Table: bulk modulus and maximum zone-centre phonon frequency without LO shift of crystals that contain ruthenium

This table holds bulk modulus and maximum zone-centre phonon frequency without LO shift of 7 crystals that contain ruthenium, each computed with SevenNet-l3i5 using SevenNet.

```
crystal              bulk modulus (GPa)  max. phonon at Γ, no LO shift (cm⁻¹)
Ru4Si3Ge (P2_1)                   145.4                                436.32
NiRu11 (Pmm2)                     296.1                                240.01
TiNb3Ru4 (Cmmm)                   241.3                                208.19
Ni3Pt2RuSi3 (Amm2)                229.8                                390.15
Ru2SiGe (Heusler)                 248.1                                243.46
Ru3Sb (Cu3Au type)                253.8                                190.00
Co2Ni2RuSi10 (R-3m)               170.2                                431.45
```

Of all entries, Ru4Si3Ge has the highest maximum zone-centre phonon frequency without LO shift at 436.32 cm⁻¹, while Ru3Sb has the lowest at 190.00 cm⁻¹. In most cases a higher bulk modulus comes with a lower maximum zone-centre phonon frequency without LO shift. The comparison between NiRu11 and TiNb3Ru4 breaks the pattern. The bulk modulus is 296.1 GPa for NiRu11 and 241.3 GPa for TiNb3Ru4, but the maximum zone-centre phonon frequency without LO shift of NiRu11, 240.01 cm⁻¹, is higher than the 208.19 cm⁻¹ found for TiNb3Ru4. Of the entries, 4 contain silicon. Their maximum zone-centre phonon frequency without LO shift averages 375.34 cm⁻¹, that of the others 212.73 cm⁻¹.